Let's start with the table. It holds the elastic constant C11 and bulk modulus of 17 crystals that contain phosphorus, all computed with PBE in GPAW 26.7.0.

```
crystal	structure	C11 (GPa)	bulk modulus (GPa)
CuGePF	P4/mmm	113	78.0
Ti2PBr	P-6m2	154	90.9
Rb2Na2PBr	P4mm	32	14.2
InP	R-3m	96	53.3
In3Sb2P	I-4m2	78	43.6
TaNbPC	P-6m2	229	177.4
Al3Sb2P	I-4m2	110	58.2
Sc2PBrCl2	P4/mmm	132	59.0
Ga3SbP2	I-4m2	127	65.0
K2Na2PBr	P4mm	34	15.0
WP	WC type	368	242.4
Mg2CdPCl3	P4/mmm	91	52.0
TaNbP2	P-6m2	278	193.9
Al2GaAsP2	I-4m2	144	76.0
KNa2PS4	I-42m	49	22.8
Y4PTe3	Pm-3m	168	67.6
Al4As3P	P-43m	109	71.1
```

The bulk modulus spans from 14.2 GPa for Rb2Na2PBr up to 242.4 GPa for WP. If you sort by bulk modulus, the elastic constant C11 tends to climb along with it. It is a tendency, not a strict rule.

One pair that breaks the pattern is CuGePF and Y4PTe3. The bulk modulus of CuGePF is 78.0 GPa and that of Y4PTe3 is 67.6 GPa, yet the elastic constant C11 of CuGePF, 113 GPa, is lower than the 168 GPa of Y4PTe3. The same thing happens with Al4As3P and Sc2PBrCl2. Al4As3P has a higher bulk modulus than Sc2PBrCl2 (71.1 GPa versus 59.0 GPa), and still its elastic constant C11 is lower, 109 GPa compared with 132 GPa. Group the crystals into those that contain sodium, 3 of them, and the others. The mean bulk modulus is 17.3 GPa for the first group and 94.9 GPa for the second.